**Calculated volume per atom and elastic constant C33 of crystals of space group R-3m**

Below are 14 crystals of space group R-3m. Their volume per atom and elastic constant C33 were computed at the PBE level with SIESTA.

| crystal | volume per atom (Å³) | C33 (GPa) |
|---|---|---|
| LiCoO2 | 8.259 | 214.61 |
| Na2Sn2O3 | 19.256 | 73.29 |
| LiInSe2 | 22.421 | 62.56 |
| YInN2 | 14.012 | 281.35 |
| BaHgO2 | 24.297 | 132.62 |
| BaHgS2 | 39.683 | 70.07 |
| GaN | 12.529 | 380.84 |
| MgGeN2 | 9.980 | 400.15 |
| MgAl | 19.631 | 104.92 |
| NaHF2 | 12.526 | 82.20 |
| ZrHf | 22.910 | 181.68 |
| Zn2BiBr | 24.793 | 72.19 |
| BaHgSe2 | 45.328 | 57.50 |
| MgZnSe2 | 20.527 | 118.30 |

A tendency appears when we sort by the volume per atom. As the volume per atom becomes larger, the elastic constant C33 mostly becomes lower. BaHgO2 and Na2Sn2O3 run against this tendency. Although BaHgO2 has the larger volume per atom (24.297 Å³, compared with 19.256 Å³ for Na2Sn2O3), its elastic constant C33 of 132.62 GPa is higher than the 73.29 GPa of Na2Sn2O3. For BaHgSe2 the volume per atom is 45.328 Å³, the largest value in the table. For LiCoO2 it is 8.259 Å³, the smallest value. Of the crystals in the table, 3 contain barium. Their average volume per atom is 36.436 Å³. For the remaining crystals the average is 16.986 Å³. Look at BaHgO2 24.297 Å³, BaHgS2 39.683 Å³, BaHgSe2 45.328 Å³. The crystals differ only in one element, which descends its group. The volume per atom increases throughout.